For 11 crystals that contain gallium, we calculated the density, formation energy and Young's modulus with PBE+D3(BJ), using the unnamed plane-wave code, and gathered the results in the table. The average atomic mass comes from the chemical formula rather than from the calculations.

| crystal | structure | density (g/cm³) | formation energy (eV/atom) | mean atomic mass (u) | Young's modulus (GPa) |
|---|---|---|---|---|---|
| Ga2Tl2Se3S | P3m1 | 6.32 | −0.3248 | 102 | 38.4 |
| Ga4Te3Se | P-6m2 | 5.37 | −0.3517 | 93 | 42.5 |
| Ga3InSe4 | P3m1 | 5.17 | −0.5235 | 80 | 45.6 |
| GaIn3Se2S2 | Pm | 4.99 | −0.5465 | 80 | 41.3 |
| AlGaTeSe | P3m1 | 4.61 | −0.4324 | 76 | 43.7 |
| Al3GaTe2Se2 | P3m1 | 4.28 | −0.4476 | 70 | 43.3 |
| Ga4TeSeS2 | P3m1 | 4.71 | −0.5373 | 69 | 49.5 |
| GaIn3S4 | Pm | 4.52 | −0.6172 | 68 | 45.0 |
| GaInS2 | P-6m2 | 4.32 | −0.6416 | 62 | 45.5 |
| Ga3SeS2 | C2/m | 4.31 | −0.6691 | 59 | 49.8 |
| GaS | NiAs type | 4.74 | −0.4909 | 51 | 110.6 |

There is a clear tendency here for a higher Young's modulus to come with a lower mean atomic mass. Compare Ga3InSe4 with Al3GaTe2Se2. Ga3InSe4 has a higher Young's modulus, 45.6 GPa against 43.3 GPa, and still its mean atomic mass, at 80 u, is higher than that of Al3GaTe2Se2, at 70 u.